# Poisson's ratio, transverse speed of sound, shear modulus and volume per atom for a set of crystals that contain phosphorus

For 16 crystals that contain phosphorus I computed the Poisson's ratio, transverse speed of sound, shear modulus and volume per atom with PET-MAD-S 1.6 in UPET, and the results are collected in the table below.

| crystal | Poisson's ratio | transverse speed of sound (km/s) | shear modulus (GPa) | volume per atom (Å³) |
|---|---|---|---|---|
| AlGa3PN3 (Cm) | 0.27 | 4.1 | 84.59 | 13.14 |
| Al2PN (P-4m2) | 0.28 | 4.9 | 67.77 | 14.75 |
| AlB3SbP3 (Amm2) | 0.23 | 4.5 | 77.57 | 15.17 |
| GaBP2 (Cm) | 0.20 | 4.8 | 86.67 | 15.47 |
| Be2PbP2 (P-3m1) | 0.27 | 2.6 | 38.17 | 17.10 |
| Ga2BP3 (P3m1) | 0.22 | 4.2 | 67.65 | 17.23 |
| YZnAgP2 (P3m1) | 0.40 | 1.8 | 17.39 | 19.38 |
| Al5B2As5P2 (R3m) | 0.24 | 3.8 | 52.34 | 19.63 |
| Al3Ga2AsP4 (R3m) | 0.25 | 3.7 | 46.25 | 20.89 |
| Ga2AsP (R3m) | 0.24 | 3.1 | 44.58 | 21.49 |
| Al3B3Sb5P (P3m1) | 0.24 | 3.1 | 45.09 | 22.02 |
| Al5In2AsP6 (Cm) | 0.27 | 3.5 | 40.41 | 22.23 |
| MgCdGe2P4 (I-4) | 0.29 | 3.0 | 33.34 | 22.34 |
| Ga5Sb3P2 (R3m) | 0.25 | 2.6 | 34.82 | 25.34 |
| Al3In3Sb4P2 (P3m1) | 0.29 | 2.3 | 25.59 | 28.96 |
| K8Sb5P (Cm) | 0.24 | 1.8 | 10.04 | 38.24 |

The volume per atom spans from 13.14 Å³ for AlGa3PN3 up to 38.24 Å³ for K8Sb5P. The shear modulus and the volume per atom broadly run against each other here: where the first is higher, the second is usually smaller. One pair that goes against the trend is Al5In2AsP6 and YZnAgP2. The shear modulus is 40.41 GPa for Al5In2AsP6 and 17.39 GPa for YZnAgP2, while the volume per atom is 22.23 Å³ and 19.38 Å³, so the volume per atom of Al5In2AsP6 is larger despite its higher shear modulus. Al3Ga2AsP4 and Be2PbP2 also go against the trend: Al3Ga2AsP4 has the higher shear modulus (46.25 GPa against 38.17 GPa), yet its volume per atom is larger, at 20.89 Å³ compared with 17.10 Å³ for Be2PbP2. Averaged over the 5 entries that contain antimony, the volume per atom is 25.95 Å³, while the remaining crystals average 18.51 Å³.